**Calculated work function, surface energy and mean nearest-neighbour distance of films that contain indium**

Using PBEsol in Quantum ESPRESSO, I worked out the work function, surface energy and mean nearest-neighbour distance for 10 films that contain indium, and these calculated values make up the table below.

```
crystal	crystal structure	film	work function (eV)	surface energy (J/m²)	mean nearest-neighbour distance (Å)
ScInN2(10-10)	R-3m	5.6 Å	4.61	2.56	2.078
In3Ni2(0001)	P-3m1	15.8 Å	4.28	1.23	2.621
InMo3Se3(0001)	P6_3/m	4.5 Å	4.63	0.98	2.566
Li3In2(10-11)	R-3m	3.9 Å	2.84	0.79	2.884
In2Ag(101)	I4/mcm	4.3 Å	4.22	0.71	2.835
InCd(110)	P4/nmm	4.5 Å	4.21	0.60	3.088
In2SbP(11-20)	R-3m	7.9 Å	4.55	0.59	2.716
In2Hg(100)	I4/mmm	6.8 Å	4.20	0.54	3.044
InHg2(100)	I4/mmm	9.2 Å	4.22	0.44	3.134
In2Au3Sb(010)	C2/m	10.5 Å	4.27	0.38	2.832
```

The work function ranges from 2.84 eV for Li3In2(10-11) up to 4.63 eV for InMo3Se3(0001). There is a general tendency for the work function to be smaller where the mean nearest-neighbour distance is larger. InHg2(100) and Li3In2(10-11) are a case where the tendency fails, since InHg2(100) has the larger mean nearest-neighbour distance (3.134 Å compared with 2.884 Å) but a work function that is larger (4.22 eV compared with 2.84 eV).